The following table holds calculated minimum direct gaps for 11 crystals that contain tungsten. The calculations used r2SCAN and were run in Quantum ESPRESSO. Before these calculations, the structures were relaxed with PBEsol. The mean atomic mass is not a result of the calculations but follows directly from the formula.

\begin{tabular}{lrr}
\hline
crystal & mean atomic mass (u) & minimum direct gap (eV) \\
\hline
WMoO6 (Fm-3m) & 47.0 & 0.40 \\
WO3 (P4/nmm) & 58.0 & 0.60 \\
Ba2CaWO6 (Fm-3m) & 59.5 & 3.00 \\
Sr2CaWO6 (Fm-3m) & 49.5 & 3.00 \\
WMoO6 (Amm2) & 47.0 & 1.51 \\
WMoO6 (P4mm) & 47.0 & 0.38 \\
WO3 (ReO3 type) & 58.0 & 1.64 \\
WN2 (P6\_3/mmc) & 70.6 & 1.76 \\
WO3 (P2\_1/c) & 58.0 & 1.43 \\
K2WO4 (C2/m) & 46.6 & 5.21 \\
WO3 (P6/mmm) & 58.0 & 1.38 \\
\hline
\end{tabular}

Between mean atomic mass and minimum direct gap, the values in the table reveal no clear connection. Among the crystals, 3 contain molybdenum. Their minimum direct gaps average 0.76 eV, those of the others 2.25 eV. A nearly equal mean atomic mass, 47.0 u for WMoO6 (Amm2) and 46.6 u for K2WO4, does not mean a similar minimum direct gap. The values are 1.51 eV and 5.21 eV.